The maximum atomic spin moment and formation energy of crystals of space group Immm

For 14 crystals of space group Immm we have calculated the maximum atomic spin moment and formation energy with PBEsol, using VASP, and the results are collected in the following table.

```
crystal    max. spin moment of an atom (μB)  formation energy (eV/atom)
Ti2TaRuO8                              0.58                      -2.593
VSn3O8                                 0.96                      -1.904
VAu2                                   1.51                      -0.010
Mn5CoSi6                               1.53                      -0.348
Co4Ni                                  1.63                       0.012
TiNb2VO8                               1.64                      -2.757
Co2Ni2Rh                               1.71                       0.044
Co5NiPt2                               1.79                      -0.015
CoNi5Pt2                               1.88                      -0.026
Fe3Co                                  2.56                      -0.016
Mn5In6Co                               2.87                       0.194
NaCr2CuF8                              2.90                      -2.337
Mg2MnSe3                               4.21                      -0.931
EuZnGe                                 6.52                      -0.589
```

The maximum atomic spin moment spans a range from 0.58 μB for Ti2TaRuO8 up to 6.52 μB for EuZnGe. For the crystals at hand, the formation energy does not follow the maximum atomic spin moment in any recognisable way. A similar maximum atomic spin moment does not mean a similar formation energy, as Mn5In6Co and NaCr2CuF8 show. Their maximum atomic spin moment is 2.87 μB and 2.90 μB, their formation energy 0.194 eV/atom and -2.337 eV/atom. Averaged over the 3 crystals that contain oxygen, the maximum atomic spin moment comes to 1.06 μB, compared with 2.65 μB for the rest.